### Table of computed density, minimum optical phonon frequency and transverse speed of sound for crystals that contain magnesium

The table lists the density, minimum optical phonon frequency and transverse speed of sound of 8 crystals that contain magnesium. We calculate all values with PBEsol in the unnamed code.

| crystal | density (g/cm³) | min. optical phonon at Γ (cm⁻¹) | transverse speed of sound (km/s) |
|---|---|---|---|
| Mg2Sc6O (Fm-3m) | 3.0 | 60.6 | 3.8 |
| Mg2GaIn3O8 (R-3m) | 5.7 | 84.4 | 3.3 |
| Mg6TeSeS4 (P3m1) | 2.7 | 27.6 | 2.4 |
| MgZnCd2S4 (P3m1) | 4.0 | 34.9 | 2.2 |
| Ba2MgAs2 (Cmc2_1) | 4.7 | 58.5 | 2.2 |
| MgSnSe3 (R-3) | 5.2 | 60.2 | 2.0 |
| MgWSe4 (P2/c) | 6.3 | 33.2 | 1.7 |
| MgHg4S5 (I-4m2) | 6.6 | 23.9 | 1.6 |

The table spans density values between 2.7 g/cm³, for Mg6TeSeS4, and 6.6 g/cm³, for MgHg4S5. The density and the transverse speed of sound run in opposite directions: where the density is higher, the transverse speed of sound is usually lower. The trend does not hold for Mg2GaIn3O8 and MgZnCd2S4. Although the density of Mg2GaIn3O8 is higher (5.7 g/cm³ against 4.0 g/cm³), its transverse speed of sound is higher (3.3 km/s against 2.2 km/s).